### Worked example with crystals that contain antimony: Debye temperature and band gap

In this example, SIESTA and LDA were used to calculate the Debye temperature and band gap for 6 crystals that contain antimony, and the results are collected in the table below.

```
crystal             elastic Debye temperature (K)  band gap (eV)
GaSb (zinc blende)                         259.19            0.0
InAlSb2 (R3m)                              240.14            0.5
B2SbAs (P-4m2)                             552.06            0.9
GaPb2SbO6 (P4/mmm)                         467.13            0.4
GaInSb2 (P3m1)                             221.33            0.0
InSb (zinc blende)                         200.10            0.0
```

Of the crystals listed, 3 contain gallium. Their mean band gap is 0.1 eV, while the others have a mean of 0.5 eV. As a general pattern, the Debye temperature tends to be higher where the band gap is larger. Some crystals may not follow it. Exceptions do occur, such as InAlSb2 compared with GaSb. With 0.5 eV against 0.0 eV, InAlSb2 has the larger band gap, but its Debye temperature (240.14 K) is lower than that of GaSb (259.19 K). Measured band gaps are usually larger than those calculated with LDA.